For 9 crystals of space group P-3m1, minimum direct gaps were calculated with G0W0@LDA using ABINIT 10.8.3 and are tabulated below. All calculations used structures relaxed earlier with PBE+D3(BJ). The mean atomic mass requires no calculation, only the formula.

| crystal | mean atomic mass (u) | minimum direct gap (eV) |
|---|---|---|
| MgH2O2 | 11.7 | 7.6 |
| CaH2O2 | 14.8 | 7.0 |
| GeO2 | 34.9 | 5.3 |
| TiSnS4 | 49.1 | 1.4 |
| ZrSnS4 | 56.4 | 2.4 |
| In2S3 | 65.2 | 1.8 |
| ZrHfS4 | 66.3 | 2.5 |
| MoSeS | 69.0 | 2.0 |
| MoTeS | 85.2 | 1.7 |

Crystals with a larger minimum direct gap mostly have a lower mean atomic mass. ZrHfS4 is an exception: its minimum direct gap is larger than that of TiSnS4 (2.5 eV against 1.4 eV), yet its mean atomic mass is higher (66.3 u against 49.1 u). Of all entries, MgH2O2 has the largest minimum direct gap and TiSnS4 the smallest minimum direct gap, at 7.6 eV and 1.4 eV.